Table of density of states near the Fermi level, mean nearest-neighbour distance, net spin moment per atom and work function for films that contain copper

The following table holds calculated values of the density of states near the Fermi level, mean nearest-neighbour distance, net spin moment per atom and work function for 9 films that contain copper. The calculations were done with PBEsol in VASP 6.6.1.

```
crystal	crystal structure	film	DOS within 0.2 eV of the Fermi level (states/eV per atom)	mean nearest-neighbour distance (Å)	net moment per atom (μB)	work function (eV)
CoCuO4(100)	Cmmm	12.1 Å	0.8	1.816	0.2	7.488
CoCu(001)	–	7 Å, Co at the surface	1.2	2.485	0.9	4.938
Al2CoNiCu2(10-10)	–	7 Å, Co at the surface	0.8	2.414	0.2	4.877
NiCu(11-20)	–	7 Å, Cu at the surface	1.0	2.394	0.2	4.538
Co3CuPd(001)	–	8 Å, Cu at the surface	1.1	2.397	1.1	4.511
Ni3Cu2Ag(11-20)	–	7 Å, Ag at the surface	1.1	2.413	0.2	4.428
Mn3CuAs2(100)	–	7 Å, Cu at the surface	0.7	2.405	1.3	4.425
PrAl3Cu(100)	I4mm	4.2 Å	2.0	2.559	0.5	4.051
LaCoCuGe2(100)	I-4m2	4.1 Å	0.6	2.380	0.0	3.823
```

The density of states near the Fermi level is highest for PrAl3Cu(100) (2.0 states/eV per atom) and lowest for LaCoCuGe2(100) (0.6 states/eV per atom). Where the mean nearest-neighbour distance is larger, the density of states near the Fermi level is mostly higher too. An exception is seen with Al2CoNiCu2(10-10) and Co3CuPd(001): Al2CoNiCu2(10-10) has the larger mean nearest-neighbour distance (2.414 Å against 2.397 Å), yet its density of states near the Fermi level (0.8 states/eV per atom) is lower than that of Co3CuPd(001) (1.1 states/eV per atom).